### Minimum direct gaps of crystals that contain titanium

For 8 crystals that contain titanium, PBEsol calculations in GPAW 26.7.0 yield the minimum direct gaps shown in the table. A prior r2SCAN relaxation fixes the structures used here. The calculations do not produce the mean atomic mass. The formula determines it.

```
crystal        structure  minimum direct gap (eV)  mean atomic mass (u)
Ti3Si5C8             P-4                      0.9                    24
TiO2              P3_121                      3.3                    27
ZrTiO4             I-4m2                      2.4                    34
HfTiO4          P2_12_12                      2.6                    48
Ba3ZrTi2O9          Cmmm                      2.2                    50
HfTiS4             P-4m2                      0.3                    59
ZrTiPb2O6            R3m                      2.7                    65
TiRuTe      half-Heusler                      1.2                    92
```

These results do not tie the mean atomic mass to the minimum direct gap in any consistent way.